**Debye temperature, Poisson's ratio and volume per atom of crystals that contain barium**

For each of 7 crystals that contain barium, the table shows the Debye temperature, Poisson's ratio and volume per atom. These are calculated values (PBE, GPAW 26.7.0).

| crystal | structure | elastic Debye temperature (K) | Poisson's ratio | volume per atom (Å³) |
|---|---|---|---|---|
| Ba2NbBiO6 | Fm-3m | 365 | 0.3140 | 16.274 |
| BaSrCl4 | Pmmn | 204 | 0.3320 | 31.245 |
| BaSrHf2O6 | Fm-3m | 487 | 0.2420 | 14.667 |
| Ba2YNbO6 | Fm-3m | 483 | 0.2572 | 15.368 |
| BaSrCd4As4 | C2/m | 232 | 0.2578 | 27.370 |
| BaSi2 | P6/mmm | 242 | 0.3222 | 25.631 |
| BaAlGa | P-6m2 | 253 | 0.2245 | 30.512 |

Of all entries, BaSrCl4 has the largest volume per atom (31.245 Å³) and BaSrHf2O6 the smallest volume per atom (14.667 Å³). Ordering the crystals by rising Debye temperature puts them roughly in order of falling volume per atom. BaAlGa and BaSrCd4As4 are an exception. BaAlGa has a higher Debye temperature than BaSrCd4As4 (253 K and 232 K), but a larger volume per atom (30.512 Å³ and 27.370 Å³). The 3 crystals that contain oxygen have a mean volume per atom of 15.436 Å³, the rest one of 28.690 Å³.